For 7 films that contain silicon, the electron affinity and band gap were calculated with PBEsol using SIESTA 5.4.2. The results are given in the table. All crystal structures were relaxed beforehand with LDA.

| crystal | crystal structure | film | electron affinity (eV) | band gap (eV) |
|---|---|---|---|---|
| MgSiO3(001) | Pnma | 4.8 Å | 2.43 | 3.56 |
| ZrSiO4(110) | I4_1/amd | 7.0 Å | 3.42 | 4.24 |
| HfSiO4(110) | I4_1/amd | 4.6 Å | 3.64 | 4.11 |
| SiGe2C(11-20) | R3m | 3.5 Å | 4.05 | 0.72 |
| Si2Ge2SnC(100) | Imm2 | 3.8 Å | 4.06 | 0.83 |
| Si2GeN4(010) | P2_1/m | 7.4 Å | 4.76 | 0.94 |
| NbSiC2(10-10) | P6_3mc | 5.5 Å | 4.89 | 0.00 |

Of the crystals in the table, ZrSiO4(110) has the largest band gap (4.24 eV) and NbSiC2(10-10) the smallest band gap (0.00 eV). For most pairs of crystals in the table, the one with the larger band gap has the smaller electron affinity. Although the band gap of Si2GeN4(010) (0.94 eV) is larger than that of SiGe2C(11-20) (0.72 eV), the electron affinity of Si2GeN4(010) (4.76 eV) is larger than that of SiGe2C(11-20) (4.05 eV). Grouping the table by whether the crystals contain oxygen gives a mean band gap of 3.97 eV for those 3 crystals and 0.62 eV for the others.